**Results for outward shift of the neighbours and maximum shift of a host atom of point defects in crystals that contain phosphorus**

The table below lists the outward shift of the neighbours and maximum shift of a host atom of 13 point defects in crystals that contain phosphorus. All values were calculated with PET-MAD-S 1.6 using UPET.

```
crystal     crystal structure                                               defect  mean outward shift of neighbours (Å)  max. shift of a host atom (Å)
SrIrP                   P2_13                          P vacancy, cell of 23 atoms                                 -0.55                          0.559
Ga2InSb2P                P3m1  Ga vacancy (next to 3 P and 1 Sb), cell of 23 atoms                                 -0.51                          2.204
In6As5P                    Cm           In vacancy (site 5 of 6), cell of 35 atoms                                 -0.28                          0.313
Ga6Sb5P                    Cm    Ga-on-Sb antisite (site 5 of 5), cell of 24 atoms                                 -0.18                          0.198
Ga3In3As5P                 R3     P-on-In antisite (site 2 of 3), cell of 24 atoms                                 -0.18                          0.181
Au2PbP2                  Cmcm           Au vacancy (3-fold site), cell of 29 atoms                                 -0.17                          0.970
Al3In2As4P               Imm2           As vacancy (site 2 of 4), cell of 29 atoms                                 -0.10                          0.539
GaAlP2                  P-4m2                   P-on-Ga antisite, cell of 32 atoms                                 -0.09                          0.087
Ca3Ag3AsP2                P-6  P vacancy (next to 6 Ag and 3 Ca), cell of 26 atoms                                 -0.08                          0.143
In2Pd3PCl                 R3m                  In-on-Cl antisite, cell of 28 atoms                                 -0.07                          0.179
AlGa2P3                  P3m1    Al-on-Ga antisite (site 1 of 2), cell of 54 atoms                                  0.00                          0.004
Rh2P             antifluorite                   Rh-on-P antisite, cell of 24 atoms                                  0.10                          0.095
Ga2InP3                P6_3mc    In-on-Ga antisite (site 2 of 2), cell of 36 atoms                                  0.14                          0.143
```

At one end of the range lies the In-on-Ga antisite in Ga2InP3, with an outward shift of the neighbours of 0.14 Å, and at the other end lies the P vacancy in SrIrP, with an outward shift of the neighbours of -0.55 Å. As a rule, though not without exceptions, the crystals with the larger maximum shifts of a host atom are those with the smaller outward shifts of the neighbours. An exception is provided by the Au vacancy in Au2PbP2 and the In vacancy in In6As5P. The maximum shift of a host atom is larger for the Au vacancy in Au2PbP2, at 0.970 Å compared with 0.313 Å, yet the outward shift of the neighbours of the Au vacancy in Au2PbP2 is larger, at -0.17 Å compared with -0.28 Å. A similar exception is presented by the As vacancy in Al3In2As4P relative to the P-on-In antisite in Ga3In3As5P. The maximum shift of a host atom of the As vacancy in Al3In2As4P is larger (0.539 Å against 0.181 Å), while its outward shift of the neighbours is larger, with -0.10 Å compared with -0.18 Å.